## Computed values of mean nearest-neighbour distance and density for crystals of space group R-3m

Values of mean nearest-neighbour distance and density are given for 16 crystals of space group R-3m. All were obtained from PBE calculations performed with CP2K 2026.2. PBE usually gives volumes slightly larger than measured ones, and densities correspondingly slightly too low.

| crystal | mean nearest-neighbour distance (Å) | density (g/cm³) |
|---|---|---|
| YOF | 2.34 | 5.085 |
| ZrSiO4 | 1.97 | 5.216 |
| AgRu | 2.75 | 11.088 |
| Ru2N | 2.15 | 10.603 |
| Li2ICl | 2.76 | 3.287 |
| Sc3AlN4 | 2.19 | 4.213 |
| ScTaC2 | 2.24 | 8.903 |
| CuPt | 2.68 | 15.239 |
| CaGe2 | 2.74 | 4.198 |
| Ni4CuAgSn2 | 2.59 | 9.284 |
| LiScF4 | 2.12 | 3.068 |
| Ta2Nb3C5 | 2.23 | 10.418 |
| CoRu3Si8 | 2.39 | 5.572 |
| AlCuTe2 | 2.84 | 6.234 |
| Ge2Pb3Se5 | 2.96 | 7.137 |
| CoNi3Si8 | 2.32 | 4.810 |

The largest and smallest values of the mean nearest-neighbour distance are those of Ge2Pb3Se5 (2.96 Å) and ZrSiO4 (1.97 Å). The values show no systematic dependence of the mean nearest-neighbour distance on the density. Although their density is almost equal, 4.213 g/cm³ for Sc3AlN4 and 4.198 g/cm³ for CaGe2, the two differ clearly in mean nearest-neighbour distance: 2.19 Å against 2.74 Å.